### Calculated surface energy, mean nearest-neighbour distance and work function for films with (001) faces

Listed here are 11 films with (001) faces together with their surface energy, mean nearest-neighbour distance and work function, each obtained from a PBE calculation in Quantum ESPRESSO.

\begin{tabular}{lrrrrr}
\hline
crystal & crystal structure & film & surface energy (J/m²) & mean nearest-neighbour distance (Å) & work function (eV) \\
\hline
LaSb(001) & rock salt & 13.1 Å & 0.5 & 3.231 & 3.8 \\
LiAg(001) & I4\_1/amd & 9.1 Å & 0.7 & 2.778 & 3.3 \\
InP(001) & rock salt & 13.6 Å & 0.4 & 2.736 & 4.6 \\
Sc2Pt(001) & Pnma & 12.4 Å & 1.3 & 2.658 & 3.1 \\
Cu2Sb(001) & P4/nmm & 6.2 Å & 0.4 & 2.616 & 4.8 \\
ZrPtSi(001) & Pnma & 15.2 Å & 2.3 & 2.578 & 3.8 \\
Ni3Au2Sn2(001) & C2/m & 15.1 Å & 1.0 & 2.570 & 4.4 \\
TiSi2(001) & Fddd & 8.6 Å & 1.9 & 2.507 & 3.7 \\
YO(001) & rock salt & 14.5 Å & 0.7 & 2.353 & 3.1 \\
Co(001) & Fd-3m & 6.0 Å & 2.4 & 2.312 & 4.3 \\
NiB(001) & Cmcm & 10.4 Å & 2.5 & 1.939 & 5.2 \\
\hline
\end{tabular}

Of the crystals in the table, LaSb(001) has the largest mean nearest-neighbour distance, at 3.231 Å, and NiB(001) has the smallest, at 1.939 Å. Crystals with a larger mean nearest-neighbour distance tend to have a lower surface energy, though the trend is not strict. Compare LiAg(001) with Cu2Sb(001). The former has the larger mean nearest-neighbour distance, 2.778 Å against 2.616 Å, but its surface energy is higher, 0.7 J/m² against 0.4 J/m². The same pattern is broken again by ZrPtSi(001) and YO(001). Here ZrPtSi(001) shows the larger mean nearest-neighbour distance (2.578 Å, while YO(001) has 2.353 Å), and still the surface energy of ZrPtSi(001), 2.3 J/m², is higher than the 0.7 J/m² of YO(001). The crystals YO(001) and Co(001) have nearly the same mean nearest-neighbour distance, 2.353 Å and 2.312 Å, but their surface energy differs clearly, at 0.7 J/m² and 2.4 J/m².